Mean nearest-neighbour distance and formation energy across crystals that contain lanthanum, computed values

Each of the 8 crystals that contain lanthanum in the table was calculated with PBE+D3 in VASP 6.6.1, and the columns give the mean nearest-neighbour distance and formation energy that came out.

```json
[
  {"crystal": "LaMg", "structure": "CsCl type", "mean nearest-neighbour distance (Å)": 3.38, "formation energy (eV/atom)": -0.115},
  {"crystal": "LaZn", "structure": "CsCl type", "mean nearest-neighbour distance (Å)": 3.21, "formation energy (eV/atom)": -0.294},
  {"crystal": "LaAg", "structure": "CsCl type", "mean nearest-neighbour distance (Å)": 3.29, "formation energy (eV/atom)": -0.312},
  {"crystal": "LaHg", "structure": "CsCl type", "mean nearest-neighbour distance (Å)": 3.34, "formation energy (eV/atom)": -0.490},
  {"crystal": "La2Cu2PbO6", "structure": "I4/mmm", "mean nearest-neighbour distance (Å)": 2.13, "formation energy (eV/atom)": -1.968},
  {"crystal": "BaLa2Cu2O6", "structure": "I4/mmm", "mean nearest-neighbour distance (Å)": 2.14, "formation energy (eV/atom)": -2.259},
  {"crystal": "SrLa2Cu2O6", "structure": "I4/mmm", "mean nearest-neighbour distance (Å)": 2.12, "formation energy (eV/atom)": -2.316},
  {"crystal": "CaLa2Cu2O6", "structure": "I4/mmm", "mean nearest-neighbour distance (Å)": 2.11, "formation energy (eV/atom)": -2.344}
]
```

In the formation energy column the two ends are LaMg and CaLa2Cu2O6: LaMg has the highest formation energy with -0.115 eV/atom, and CaLa2Cu2O6 the lowest formation energy with -2.344 eV/atom. If you compare two crystals from the table, the one with the larger mean nearest-neighbour distance usually also has the higher formation energy. An example that breaks the trend is LaHg, which has a larger mean nearest-neighbour distance than LaZn (3.34 Å and 3.21 Å) but a formation energy that is lower (-0.490 eV/atom and -0.294 eV/atom). The series CaLa2Cu2O6 -2.344 eV/atom, SrLa2Cu2O6 -2.316 eV/atom, BaLa2Cu2O6 -2.259 eV/atom replaces one element by the one below it in its group, and the formation energy goes up every time. The mean formation energy is -2.222 eV/atom among the 4 crystals that contain oxygen and -0.303 eV/atom among the rest.

These results do not establish that all of the crystals can be made. Some of them have so far existed only on paper.